Listed here are the volume per atom and density of 10 crystals that contain tungsten. Each value was computed with r2SCAN in GPAW.

\begin{tabular}{lrrr}
\hline
crystal & structure & volume per atom (Å³) & density (g/cm³) \\
\hline
WS2O & P4/mmm & 20.7 & 5.3 \\
WSe3 & ReO3 type & 29.6 & 5.9 \\
ZrWSi2Ge2 & C2 & 15.9 & 8.3 \\
ZrWC2 & Pmm2 & 11.8 & 10.5 \\
W4Si5Ge3 & Cm & 14.1 & 10.8 \\
Nb3W3C5 & Cm & 11.7 & 11.5 \\
WO2 & P2\_1/c & 9.9 & 12.0 \\
Ta3Nb3W2 & Pmmm & 17.4 & 14.2 \\
Ta5WC6 & C2/m & 11.0 & 14.6 \\
WC & WC type & 10.4 & 15.6 \\
\hline
\end{tabular}

At 29.6 Å³, the volume per atom of WSe3 is the largest here. The volume per atom of WO2, 9.9 Å³, is the smallest. In general, the larger the volume per atom, the lower the density.

This does not hold for Ta3Nb3W2 and ZrWC2. Ta3Nb3W2 has the larger volume per atom of the two, 17.4 Å³ against 11.8 Å³. Its density of 14.2 g/cm³ is higher than the 10.5 g/cm³ of ZrWC2. Density is mean atomic mass over volume per atom. For Ta3Nb3W2 the volume per atom is larger than for ZrWC2. But the mean atomic mass is 148.7 u, against 74.8 u. So Ta3Nb3W2 is the denser of the two.